**A table of density and mean nearest-neighbour distance for crystals of space group Pmmm**

Using r2SCAN in VASP, we calculated the density and mean nearest-neighbour distance of 10 crystals of space group Pmmm, and the results are listed below. The mean atomic mass is not a calculated result. It follows directly from the formula.

```
crystal      density (g/cm³)  mean atomic mass (u)  mean nearest-neighbour distance (Å)
Hf2GaPt                 14.4                   155                                2.892
CsKNa2Au4                7.6                   126                                3.141
Hg4SeS3                  9.3                   122                                2.751
Sr2Tl2PN                 6.2                   105                                2.592
Fe2NiPt                 12.0                    91                                2.512
Mg3PtTe2Se2              6.2                    85                                2.763
Hf2TiMoSi4               8.0                    77                                2.594
Ti2TaNbSi4               6.6                    60                                2.576
HfTi2VSi4                6.1                    55                                2.570
KZr2AlO6                 4.0                    34                                2.023
```

- There is a general tendency for the mean atomic mass to be higher in crystals whose mean nearest-neighbour distance is larger.
- Counterexample: Mg3PtTe2Se2, mean nearest-neighbour distance 2.763 Å, mean atomic mass 85 u, against Sr2Tl2PN, mean nearest-neighbour distance 2.592 Å, mean atomic mass 105 u. The mean nearest-neighbour distance is larger for Mg3PtTe2Se2, the mean atomic mass lower.
- The largest mean nearest-neighbour distance in the table belongs to CsKNa2Au4 (3.141 Å). The smallest mean nearest-neighbour distance belongs to KZr2AlO6 (2.023 Å).

These results do not show which of the crystals can be made, and some of them have only ever existed on paper.